# Calculated band gaps of crystals that contain strontium

The band gaps of 10 crystals that contain strontium are listed below. They were computed with SIESTA, using WC. The geometry of each crystal was relaxed beforehand, using PBEsol. The mean atomic mass follows directly from the formula. No calculation is needed for it.

```json
[
  {"crystal": "BaSrAu10 (P6/mmm)", "band gap (eV)": 0.000, "mean atomic mass (u)": 183},
  {"crystal": "SrPt2As2 (P4/nmm)", "band gap (eV)": 0.000, "mean atomic mass (u)": 126},
  {"crystal": "BaSrHf2O6 (P4/mmm)", "band gap (eV)": 3.566, "mean atomic mass (u)": 68},
  {"crystal": "Sr2HfSnO6 (P4/mmm)", "band gap (eV)": 2.506, "mean atomic mass (u)": 57},
  {"crystal": "SrWO4 (I4_1/a)", "band gap (eV)": 4.401, "mean atomic mass (u)": 56},
  {"crystal": "Sr2CuWO6 (Fm-3m)", "band gap (eV)": 0.000, "mean atomic mass (u)": 52},
  {"crystal": "Sr2ZrSnO6 (P4/mmm)", "band gap (eV)": 2.486, "mean atomic mass (u)": 48},
  {"crystal": "Sr2TiSnO6 (P4/mmm)", "band gap (eV)": 1.884, "mean atomic mass (u)": 44},
  {"crystal": "Sr2MnO4 (I4/mmm)", "band gap (eV)": 0.000, "mean atomic mass (u)": 42},
  {"crystal": "Sr2ScVO6 (P4/mmm)", "band gap (eV)": 0.000, "mean atomic mass (u)": 37}
]
```

Along Sr2TiSnO6 1.884 eV, Sr2ZrSnO6 2.486 eV, Sr2HfSnO6 2.506 eV, one element is replaced by the next one down its group. Each step raises the band gap. Knowing the mean atomic mass of a crystal here says little about its band gap. Band gaps calculated with WC are usually smaller than measured ones.